### Density of states near the Fermi level and maximum atomic spin moment of films with (010) faces

The density of states near the Fermi level and maximum atomic spin moment given here for 6 films with (010) faces are calculated values (PBE, GPAW 26.7.0). The calculations used crystal structures that had been relaxed with PBEsol.

\begin{tabular}{lrrrr}
\hline
crystal & crystal structure & film & DOS within 0.2 eV of the Fermi level (states/eV per atom) & max. spin moment of an atom (μB) \\
\hline
VGeSn(010) & Fdd2 & 4.5 Å & 0.78 & 0.0 \\
FeCo(010) & Cmme & 7.9 Å & 1.15 & 2.6 \\
Fe3Co(010) & Cmmm & 5.9 Å & 0.93 & 2.6 \\
Ga2Fe3B10(010) & – & 8 Å, Ga at the surface & 0.24 & 0.7 \\
MnW(010) & Cmm2 & 4.2 Å & 1.28 & 2.4 \\
MnCoP(010) & Pnma & 6.8 Å & 0.66 & 3.1 \\
\hline
\end{tabular}

No clear relation between the density of states near the Fermi level and the maximum atomic spin moment is apparent in this table.